**Calculated maximum atomic spin moment, maximum shift of a host atom and defect formation energy of germanium vacancies**

This table collects calculated maximum atomic spin moment, maximum shift of a host atom and defect formation energy for 6 germanium vacancies, obtained with PBE in GPAW.

| crystal | crystal structure | defect | max. spin moment of an atom (μB) | max. shift of a host atom (Å) | defect formation energy (eV) |
|---|---|---|---|---|---|
| ZnCdGe2O6 | R3 | Ge vacancy (site 1 of 2), cell of 39 atoms | 0.322 | 0.532 | 9.59 |
| GeS2 | – | Ge vacancy, sheet, cell of 35 atoms | 0.330 | 0.448 | 3.81 |
| SiGe2 | P3m1 | Ge vacancy (site 8 of 8), cell of 35 atoms | 0.009 | 0.434 | 2.13 |
| Ge2N2O | Cmc2_1 | Ge vacancy, cell of 29 atoms | 0.436 | 0.236 | 9.50 |
| FeGe | P6/mmm | Ge vacancy (site 2 of 2), cell of 35 atoms | 1.557 | 0.149 | 1.72 |
| GeO2 | P4_2/mnm | Ge vacancy, cell of 23 atoms | 0.359 | 0.098 | 6.22 |

The maximum shift of a host atom tends to fall as the maximum atomic spin moment rises across the table. Compared with the Ge vacancy in SiGe2, the Ge vacancy in ZnCdGe2O6 goes against the tendency. Its maximum atomic spin moment is larger (0.322 μB against 0.009 μB), but its maximum shift of a host atom is larger (0.532 Å against 0.434 Å). The largest maximum shift of a host atom in the table belongs to the Ge vacancy in ZnCdGe2O6, at 0.532 Å, and the smallest to the Ge vacancy in GeO2, at 0.098 Å.

Only neutral defects are included. Atoms added or removed are exchanged with the pure elements.